Table of crystals of three elements with their densities of states near the Fermi level

I calculated the densities of states near the Fermi level for 14 crystals of three elements with PBE, using FLEUR, and put the results in the table below. Before these calculations, the structures had been relaxed with PBEsol, which is another method. The mean atomic mass isn't a calculated result. It follows directly from the formula.

```
crystal                    DOS within 0.2 eV of the Fermi level (states/eV per atom)  mean atomic mass (u)
Zr2AlN (P6_3/mmc)                                                               0.38                    56
Hf4CN3 (R-3m)                                                                   0.27                    96
Cu6RhIr (P-6m2)                                                                 0.89                    85
ZrTi3Si4 (Pm)                                                                   0.30                    43
Nb4VN5 (P-6m2)                                                                  0.14                    49
TaSiC2 (P-4m2)                                                                  0.51                    58
WMo2N3 (P-6m2)                                                                  0.54                    70
Al4NiCu3 (P4/mmm)                                                               0.23                    45
MgAg3C (Pm-3m)                                                                  0.17                    72
NiBiO3 (R3c)                                                                    0.47                    63
Zr3TiN4 (Pm-3m)                                                                 0.39                    47
AlGaO3 (cubic perovskite)                                                       0.41                    29
Cu3AuGe4 (P2/m)                                                                 0.34                    85
TiNbB (P3m1)                                                                    0.73                    51
```

The highest density of states near the Fermi level here belongs to Cu6RhIr, at 0.89 states/eV per atom. The lowest density of states near the Fermi level belongs to Nb4VN5, at 0.14 states/eV per atom. As far as this table goes, the density of states near the Fermi level doesn't follow the mean atomic mass in any consistent way.